### Computed maximum gap near the Fermi level, change in volume per atom and distance to the site's neighbours for a set of hafnium-doped crystals

Here the maximum gap near the Fermi level, change in volume per atom and distance to the site's neighbours of 12 hafnium-doped crystals are shown. Each value was calculated in Quantum ESPRESSO, with PBEsol as the method.

| crystal | crystal structure | defect | max. gap near the Fermi level (eV) | change in volume (%) | mean distance to neighbours (Å) |
|---|---|---|---|---|---|
| Y3Sc2InN6 | P3m1 | Hf-doped, cell of 36 atoms | 0.35 | 0.0 | 2.2393 |
| TiSiC2 | P6_3mc | Hf-doped, cell of 32 atoms | 1.05 | 1.5 | 2.1121 |
| TiSi2C3 | P3m1 | Hf-doped, cell of 48 atoms | 1.08 | 1.1 | 2.0953 |
| Ge3N4 | I-43d | Hf-doped, cell of 28 atoms | 1.77 | 2.8 | 2.0251 |
| GaN | wurtzite | Hf-doped, cell of 36 atoms | 1.92 | 2.8 | 2.0354 |
| KNbO3 | R3m | Hf-doped, cell of 35 atoms | 2.07 | 1.0 | 2.0728 |
| Zr3Ge3N8 | R3 | Hf-doped, cell of 28 atoms | 2.22 | -0.2 | 2.0920 |
| Sc2AlInO6 | R3 | Hf-doped, cell of 40 atoms | 3.17 | 1.9 | 2.0817 |
| NaLiTa2O6 | R3 | Hf-doped, cell of 40 atoms | 3.18 | 1.2 | 2.0591 |
| ZrTiO4 | Pnc2 | Hf-doped, cell of 24 atoms | 3.18 | 0.0 | 2.0798 |
| YTaO4 | P2_1 | Hf-doped, cell of 24 atoms | 3.42 | -1.5 | 2.1603 |
| ZrSiO4 | I4_1/a | Hf-doped, cell of 24 atoms | 4.30 | -0.3 | 2.1871 |

In general, the distance to the site's neighbours tends to be smaller where the change in volume per atom is larger. This is a tendency, not a strict rule. An exception to this tendency is formed by Hf-doped TiSiC2 and Hf-doped ZrTiO4. The change in volume per atom of Hf-doped TiSiC2 is larger (1.5 % against 0.0 %), yet its distance to the site's neighbours (2.1121 Å) is larger than that of Hf-doped ZrTiO4 (2.0798 Å). For Hf-doped Y3Sc2InN6, the distance to the site's neighbours is largest in the table, at 2.2393 Å. For Hf-doped Ge3N4, it is smallest, at 2.0251 Å.